**Crystals that contain cobalt: formation energy and mean nearest-neighbour distance**

We calculated the formation energy and mean nearest-neighbour distance of 9 crystals that contain cobalt. The method was MACE-MPA-0. The program was MACE. The results are collected in the table below.

```
crystal            formation energy (eV/atom)  mean nearest-neighbour distance (Å)
Co4PdPt2Ir (P2/m)                       0.035                                 2.63
TaCo6Mo (P4/mmm)                       -0.122                                 2.54
CoNi2AuGe4 (Pm)                        -0.164                                 2.39
MnCoGe2 (P6/mmm)                       -0.198                                 2.45
GaFeCo2 (Heusler)                      -0.234                                 2.48
CoNiSi4 (R-3m)                         -0.444                                 2.32
Co3NiSi8 (Pmmm)                        -0.474                                 2.32
CoPtSiGe (P2_1/m)                      -0.506                                 2.36
CoPtRu2Si4 (Pm)                        -0.626                                 2.37
```

There is a tendency in the table. Crystals with a larger mean nearest-neighbour distance generally show a higher formation energy. It holds for most crystals, but not necessarily for all. Take CoPtRu2Si4 and CoNiSi4 as a counterexample. Their mean nearest-neighbour distance values are 2.37 Å and 2.32 Å. Their formation energy values are -0.626 eV/atom and -0.444 eV/atom. So CoPtRu2Si4 has the larger mean nearest-neighbour distance, but its formation energy is lower.